# Numerical results for crystals of three elements: Young's modulus, bulk modulus and elastic constant C13

Calculations with PET-MAD-S 1.6+D3(BJ) in UPET 0.3.1 gave the Young's modulus, bulk modulus and elastic constant C13 of 10 crystals of three elements, which the table reports. The mean atomic mass requires no calculation. It is fixed by the formula.

```
crystal   structure  Young's modulus (GPa)  mean atomic mass (u)  bulk modulus (GPa)  C13 (GPa)
V3Al3N8        R-3m                 326.47                  24.7                 227     142.99
GeSnO4      P-42_1m                 294.45                  42.6                 221     157.77
YScN2        P4/nmm                 322.85                  40.5                 161      65.28
Y4As2Se3      P-6m2                  70.33                  82.5                  64      25.43
Y5AlAs6       P-6m2                  44.14                  76.8                  62      21.61
CdHg4S5         R3m                  31.63                 107.5                  58      45.36
Al3Sb2As       P3m1                  77.94                  66.6                  57      29.97
KAgTe        P4/nmm                  34.10                  91.5                  29      21.76
CaPb3I8       P-3m1                  16.40                 139.7                  13       8.16
BiSbI6         P312                  15.93                 136.5                  11       4.16
```

In the table, the elastic constant C13 of GeSnO4 (157.77 GPa) is the highest, and that of BiSbI6 (4.16 GPa) the lowest. The bulk modulus and the elastic constant C13 tend to rise together: where the bulk modulus is higher, the elastic constant C13 is mostly higher as well. Y4As2Se3 and CdHg4S5 depart from this tendency. The bulk modulus of Y4As2Se3 is higher (64 GPa against 58 GPa), but its elastic constant C13 is lower (25.43 GPa against 45.36 GPa). Y5AlAs6 and Al3Sb2As form another exception. Of the two, Y5AlAs6 has the higher bulk modulus, 62 GPa against 57 GPa, but its elastic constant C13 of 21.61 GPa is lower than the 29.97 GPa of Al3Sb2As.